The following table gives electron affinity and ionisation energy for 9 films that contain carbon. Each value is a calculated one. The method is PBEsol, and the program is SIESTA. The geometries come from an earlier relaxation with r2SCAN.

| crystal | crystal structure | film | electron affinity (eV) | ionisation energy (eV) |
|---|---|---|---|---|
| Al2CO(11-20) | P-6m2 | 3.5 Å | 3.19 | 5.5 |
| Si3C(11-20) | P3m1 | 6.7 Å | 4.42 | 4.6 |
| Si5C3(11-20) | P3m1 | 6.3 Å | 4.62 | 4.7 |
| SiC(110) | zinc blende | 9.2 Å, H-capped | 3.15 | 5.1 |
| SnC(110) | zinc blende | 7.1 Å, H-capped | 2.40 | 4.5 |
| BaMgC2O6(11-20) | R-3m | 5.0 Å | 1.96 | 6.1 |
| ScIn3C3(11-20) | P-6m2 | 5.7 Å | 4.24 | 4.3 |
| Zr2TaSiC4(11-20) | P3m1 | 6.8 Å | 2.94 | 3.0 |
| CO2(100) | P4_12_12 | 6.0 Å | 3.62 | 8.3 |

The electron affinity and the ionisation energy show no clear relation in this table. A mean ionisation energy of 6.6 eV holds for the 3 crystals that contain oxygen. The other crystals have a mean ionisation energy of 4.4 eV. CO2(100) has the highest ionisation energy in the table, 8.3 eV. Zr2TaSiC4(11-20) has the lowest, 3.0 eV.